**Outward shift of the neighbours, defect formation energy and maximum shift of a host atom of point defects in crystals that contain zinc**

Calculated values of the outward shift of the neighbours, defect formation energy and maximum shift of a host atom follow for 9 point defects in crystals that contain zinc. The method is SevenNet-0, and the program is SevenNet 0.13.0.

| crystal | crystal structure | defect | mean outward shift of neighbours (Å) | defect formation energy (eV) | max. shift of a host atom (Å) |
|---|---|---|---|---|---|
| Zn3SeS2 | P3m1 | S vacancy (site 2 of 4), cell of 35 atoms | −0.22 | 4.0 | 0.5 |
| Zn4SiGeO8 | I-4 | O vacancy (next to 1 Si), cell of 41 atoms | −0.18 | 5.3 | 0.4 |
| ZnS | zinc blende | S vacancy, cell of 31 atoms | 0.27 | 3.6 | 0.3 |
| MgZn2BeS4 | R3m | Zn vacancy (site 1 of 2), cell of 31 atoms | −0.08 | 3.4 | 0.1 |
| Li6ZnCl8 | Fm-3m | Cl vacancy (6-fold site), cell of 29 atoms | 0.19 | 2.5 | 0.2 |
| MgZn3O4 | Pm-3m | Zn-on-Mg antisite, cell of 32 atoms | 0.03 | 2.9 | 0.0 |
| ZnAl3GaCdO8 | R3m | Cd-on-Al antisite, cell of 28 atoms | 0.25 | 7.0 | 0.3 |
| ZnGeAsN | P3m1 | As-on-Ge antisite, cell of 36 atoms | 0.15 | 0.4 | 0.1 |
| Zn3CdO4 | P3m1 | O vacancy (site 3 of 8), cell of 47 atoms | −0.12 | 4.5 | 0.4 |

The largest maximum shift of a host atom belongs to the S vacancy in Zn3SeS2 (0.5 Å), the smallest maximum shift of a host atom to the Zn-on-Mg antisite in MgZn3O4 (0.0 Å). Crystals with a higher defect formation energy mostly have a larger maximum shift of a host atom as well. An exception: the Cd-on-Al antisite in ZnAl3GaCdO8, with a higher defect formation energy than the S vacancy in Zn3SeS2 (7.0 eV against 4.0 eV), has a maximum shift of a host atom of 0.3 Å, which is smaller than the 0.5 Å of the S vacancy in Zn3SeS2.

Defect energies are for neutral defects, with atoms exchanged with the pure elements.